Results for crystals of space group Fmmm: mean nearest-neighbour distance and density

The table below lists the mean nearest-neighbour distance and density of 7 crystals of space group Fmmm, which I calculated with PBEsol in Quantum ESPRESSO 7.5. The column with the mean atomic mass needs no calculation, since the formula already fixes it.

\begin{tabular}{lrrr}
\hline
crystal & mean nearest-neighbour distance (Å) & mean atomic mass (u) & density (g/cm³) \\
\hline
V2FeCo5N2 & 1.990 & 48 & 7.86 \\
Cs2Pd3S4 & 2.620 & 79 & 5.10 \\
LaCu2Si2 & 2.547 & 64 & 6.48 \\
Nb2F & 2.073 & 68 & 7.30 \\
SiGeO4 & 1.648 & 27 & 2.34 \\
Ta2F & 2.060 & 127 & 13.46 \\
V2F & 1.908 & 40 & 5.62 \\
\hline
\end{tabular}

- Of the crystals in the table, Cs2Pd3S4 has the largest mean nearest-neighbour distance (2.620 Å) and SiGeO4 the smallest (1.648 Å).
- On the whole, crystals with a larger mean nearest-neighbour distance also have a higher mean atomic mass, though the rule is not strict.
- I would point to LaCu2Si2 and Ta2F as a case that goes against this. Although LaCu2Si2 has the larger mean nearest-neighbour distance (2.547 Å, compared with 2.060 Å), its mean atomic mass (64 u) is lower than that of Ta2F (127 u).
- Going down the group in the series V2F 1.908 Å, Nb2F 2.073 Å, Ta2F 2.060 Å, the mean nearest-neighbour distance does not move steadily in one direction.
- With 2.073 Å and 2.060 Å, Nb2F and Ta2F are almost equal in mean nearest-neighbour distance. Their mean atomic mass, however, is 68 u and 127 u.